The Debye temperature and shear modulus given below for 14 crystals that contain oxygen were obtained from MACE-MPA-0 calculations performed with MACE 0.3.16.

```
crystal,structure,elastic Debye temperature (K),shear modulus (GPa)
Cs4SnO4,C2/c,141.99,7.83
ScInCu2O4,C2/m,357.62,34.54
KCeTiO4,P4/nmm,410.76,43.41
HfZn2O4,spinel,363.79,45.55
LiCuPt2O6,R32,356.53,47.68
Cd2MoSiO6,Fm-3m,408.91,48.88
Ti3NbO8,Cm,504.91,48.98
Mg3Zn3Al3GaO12,Cm,523.13,50.63
Y3AlO,Pm-3m,395.10,53.30
NbPO5,P4/nmm,532.73,53.59
BiSbO4,Cmmm,377.36,56.98
Ba2TaRuO6,P4/mmm,419.21,71.40
HfVO4,P2_1/c,542.53,95.42
BaCaHf2O6,Fm-3m,492.84,95.60
```

On the whole, the Debye temperature tends to be higher where the shear modulus is higher. BiSbO4 and Ti3NbO8 depart from this trend: BiSbO4 has the higher shear modulus (56.98 GPa against 48.98 GPa), yet its Debye temperature is lower (377.36 K against 504.91 K). Ba2TaRuO6 and Mg3Zn3Al3GaO12 also run counter to the trend: although the shear modulus of Ba2TaRuO6 is higher (71.40 GPa compared with 50.63 GPa), its Debye temperature, at 419.21 K, is lower than that of Mg3Zn3Al3GaO12, at 523.13 K. The shear modulus ranges from 7.83 GPa for Cs4SnO4 to 95.60 GPa for BaCaHf2O6.